Crystals that contain beryllium: Poisson's ratio and band gap

For 13 crystals that contain beryllium, the table gives Poisson's ratio and band gap as calculated with r2SCAN in VASP. Mean atomic masses are taken from the formula and are not results of the calculations.

```json
[
  {"crystal": "BeSnSb2", "structure": "I-42d", "Poisson's ratio": 0.229, "band gap (eV)": 0.279, "mean atomic mass (u)": 92.81},
  {"crystal": "Be2SiSnSb4", "structure": "I-4", "Poisson's ratio": 0.224, "band gap (eV)": 0.232, "mean atomic mass (u)": 81.48},
  {"crystal": "HfBeAg2S4", "structure": "I-42m", "Poisson's ratio": 0.401, "band gap (eV)": 2.189, "mean atomic mass (u)": 66.44},
  {"crystal": "Mn3BeSe4", "structure": "P-43m", "Poisson's ratio": 0.333, "band gap (eV)": 1.123, "mean atomic mass (u)": 61.21},
  {"crystal": "MnBeSe2", "structure": "P-4m2", "Poisson's ratio": 0.316, "band gap (eV)": 1.151, "mean atomic mass (u)": 55.47},
  {"crystal": "Be4CdSe3S2", "structure": "I-4m2", "Poisson's ratio": 0.271, "band gap (eV)": 2.590, "mean atomic mass (u)": 44.95},
  {"crystal": "BeSe", "structure": "wurtzite", "Poisson's ratio": 0.218, "band gap (eV)": 3.715, "mean atomic mass (u)": 43.99},
  {"crystal": "BeWO4", "structure": "F-43m", "Poisson's ratio": 0.347, "band gap (eV)": 5.103, "mean atomic mass (u)": 42.81},
  {"crystal": "Be6BiAsP2", "structure": "Fmm2", "Poisson's ratio": 0.207, "band gap (eV)": 0.000, "mean atomic mass (u)": 39.99},
  {"crystal": "BeMoO4", "structure": "F-43m", "Poisson's ratio": 0.350, "band gap (eV)": 4.404, "mean atomic mass (u)": 28.16},
  {"crystal": "BeS2", "structure": "Cccm", "Poisson's ratio": 0.347, "band gap (eV)": 1.429, "mean atomic mass (u)": 24.38},
  {"crystal": "BeSO4", "structure": "I-4", "Poisson's ratio": 0.121, "band gap (eV)": 7.929, "mean atomic mass (u)": 17.51},
  {"crystal": "BeO", "structure": "P4_2/mnm", "Poisson's ratio": 0.229, "band gap (eV)": 8.051, "mean atomic mass (u)": 12.51}
]
```

Looking at the Poisson's ratio alone, the range runs from 0.121 for BeSO4 to 0.401 for HfBeAg2S4. In this table the Poisson's ratio and the mean atomic mass show no clear relation.